## The formation energy and mean nearest-neighbour distance of crystals of 5 elements, as calculated

For 15 crystals of 5 elements, the formation energy and mean nearest-neighbour distance were calculated with r2SCAN, using VASP, and are collected in the following table.

```
crystal         structure  formation energy (eV/atom)  mean nearest-neighbour distance (Å)
Y2ScAl8InN12           Cm                     -1.5767                                 1.94
BaNaLaTeO6          F-43m                     -2.4823                                 2.13
BaCaZrNbO6             Cm                     -3.3112                                 2.15
BaZrHfPbO6            I-4                     -3.2455                                 2.21
BaNaSnBiO6          F-43m                     -1.8173                                 2.23
Y2Sc2AlInN6          P2/m                     -1.4769                                 2.26
Al2In4B2Sb3As5         P1                     -0.0780                                 2.38
Al5Ga3In4As6P6         P1                     -0.4904                                 2.44
CaAlInTe2S2            C2                     -1.1284                                 2.46
Al8Ga2Sb5AsP4          C2                     -0.3869                                 2.48
Ta2Nb2WMoP6          Amm2                     -0.8859                                 2.49
BaAg2GeSe2S2         Fmm2                     -0.8855                                 2.50
Zn3Cd6HgTe8Se2         C2                     -0.5520                                 2.69
AlGaInBiSb4           I-4                     -0.0446                                 2.76
ScGeSbTe2Se2        I-4m2                     -0.5786                                 2.83
```

The mean nearest-neighbour distance ranges from 1.94 Å for Y2ScAl8InN12 to 2.83 Å for ScGeSbTe2Se2. A tendency can be seen for the mean nearest-neighbour distance to be larger where the formation energy is higher. Against this tendency, Al2In4B2Sb3As5 has a higher formation energy than BaAg2GeSe2S2 (-0.0780 eV/atom against -0.8855 eV/atom) and still a smaller mean nearest-neighbour distance (2.38 Å against 2.50 Å). A further exception is found for Y2ScAl8InN12 and BaZrHfPbO6: Y2ScAl8InN12 has the higher formation energy (-1.5767 eV/atom against -3.2455 eV/atom), yet its mean nearest-neighbour distance is smaller than that of BaZrHfPbO6 (1.94 Å against 2.21 Å).